Crystals of space group C2: mean nearest-neighbour distance, band gap and formation energy

Calculations with PBEsol in the unnamed code provide the mean nearest-neighbour distance, band gap and formation energy of the 9 crystals of space group C2 gathered in the table below.

| crystal | mean nearest-neighbour distance (Å) | band gap (eV) | formation energy (eV/atom) |
|---|---|---|---|
| Zn2Sn2Sb3P | 2.5078 | 0.000 | -0.04 |
| Zn2Si2Sb3As | 2.4781 | 0.456 | 0.01 |
| Zn2Sn2SbP3 | 2.4329 | 0.273 | -0.12 |
| Zn2Si2SbAs3 | 2.4103 | 0.615 | -0.10 |
| Cs2BiSbO4 | 2.2629 | 2.264 | -1.46 |
| K2BiSbO4 | 2.1961 | 1.651 | -1.48 |
| ZrTiN2 | 2.1445 | 0.000 | -1.87 |
| Na2BiSbO4 | 2.1248 | 1.028 | -1.46 |
| Ag2BiSbO4 | 2.0457 | 0.822 | -0.78 |

The mean nearest-neighbour distance and the formation energy tend to go together: where the mean nearest-neighbour distance is larger, the formation energy is mostly higher as well. Compare K2BiSbO4 and Ag2BiSbO4. Although the mean nearest-neighbour distance of K2BiSbO4 is larger (2.1961 Å against 2.0457 Å), its formation energy (-1.48 eV/atom) is lower than the -0.78 eV/atom of Ag2BiSbO4.

Calculations of this kind do not show whether all of these crystals can actually be made, and some of them exist only on paper.